# Young's modulus and mean nearest-neighbour distance for a set of crystals that contain aluminium

For 6 crystals that contain aluminium, the table gives Young's modulus and mean nearest-neighbour distance. The values come from SevenNet-0 calculations that I run in SevenNet 0.13.0.

| crystal | Young's modulus (GPa) | mean nearest-neighbour distance (Å) |
|---|---|---|
| AlGaInN3 (I4mm) | 187.9 | 2.01 |
| Al2GaAsP2 (Cm) | 86.0 | 2.39 |
| Al2FeRu (P4/mmm) | 180.8 | 2.55 |
| MnZnAl9W (P-6m2) | 37.5 | 2.62 |
| Hf2AlCu (P3m1) | 36.8 | 2.71 |
| Al2Ga3InSb6 (P3m1) | 40.5 | 2.71 |

The mean nearest-neighbour distance and the Young's modulus mostly run against each other. A larger mean nearest-neighbour distance usually comes with a lower Young's modulus. Against this tendency, Al2FeRu has a larger mean nearest-neighbour distance than Al2GaAsP2 (2.55 Å against 2.39 Å) and yet a higher Young's modulus (180.8 GPa against 86.0 GPa). Hf2AlCu has the lowest Young's modulus, 36.8 GPa, and AlGaInN3 the highest, 187.9 GPa.